Calculated values of the lattice parameter a and width of the top valence band follow for 6 crystals with the rutile structure. The method is r2SCAN, and the program is the unnamed code.

```json
[
  {"crystal": "SiO2", "a (Å)": 4.18, "top valence band width (eV)": 2.7},
  {"crystal": "GeO2", "a (Å)": 4.41, "top valence band width (eV)": 1.9},
  {"crystal": "TiO2", "a (Å)": 4.60, "top valence band width (eV)": 1.6},
  {"crystal": "MgF2", "a (Å)": 4.63, "top valence band width (eV)": 0.9},
  {"crystal": "SnO2", "a (Å)": 4.76, "top valence band width (eV)": 1.3},
  {"crystal": "HgBr2", "a (Å)": 7.01, "top valence band width (eV)": 0.7}
]
```

Highest value of lattice parameter a: HgBr2, 7.01 Å. Lowest value: SiO2, 4.18 Å. The lattice parameter a tends to fall as the width of the top valence band rises. An exception: SnO2, with a larger width of the top valence band than MgF2 (1.3 eV against 0.9 eV), has a lattice parameter a of 4.76 Å, which is larger than the 4.63 Å of MgF2.